# Calculated formation energy, density and minimum direct gap for crystals of 5 elements

For 8 crystals of 5 elements, the formation energy, density and minimum direct gap were calculated at the PBEsol level using VASP 6.6.1. The results are collected in the following table. Note on the columns: the mean atomic mass is obtained from the formula, not from the calculations.

| crystal | structure | mean atomic mass (u) | formation energy (eV/atom) | density (g/cm³) | minimum direct gap (eV) |
|---|---|---|---|---|---|
| Cs2SnPbIBr5 | Pmmm | 111.8 | −1.331 | 4.548 | 0.65 |
| KLiTaNbSe6 | R3 | 79.4 | −0.744 | 5.550 | 0.55 |
| K4AgAuBiSb | Cm | 99.0 | −0.388 | 4.891 | 1.17 |
| BaSrTiSnO6 | P4mm | 48.8 | −2.774 | 6.222 | 2.20 |
| BaCaScNbO6 | R3 | 41.1 | −3.226 | 5.206 | 3.30 |
| ZnCdGePbO6 | R3 | 55.4 | −1.306 | 7.748 | 0.64 |
| LaScAlBiO6 | R3 | 51.6 | −2.920 | 7.106 | 2.67 |
| HfIn4Si2GeO14 | Cm | 45.0 | −2.238 | 5.764 | 2.50 |

Reading down the minimum direct gap column, the largest value is that of BaCaScNbO6, 3.30 eV, and the smallest value is that of KLiTaNbSe6, 0.55 eV. As a rule, though not without exception, a crystal with a higher formation energy has a smaller minimum direct gap. Compare K4AgAuBiSb and ZnCdGePbO6: the formation energy is −0.388 eV/atom for K4AgAuBiSb and −1.306 eV/atom for ZnCdGePbO6, so K4AgAuBiSb has the higher formation energy. Its minimum direct gap, however, is larger: 1.17 eV against 0.64 eV. For the 5 entries that contain oxygen, the minimum direct gap averages 2.26 eV. For all other entries it averages 0.79 eV.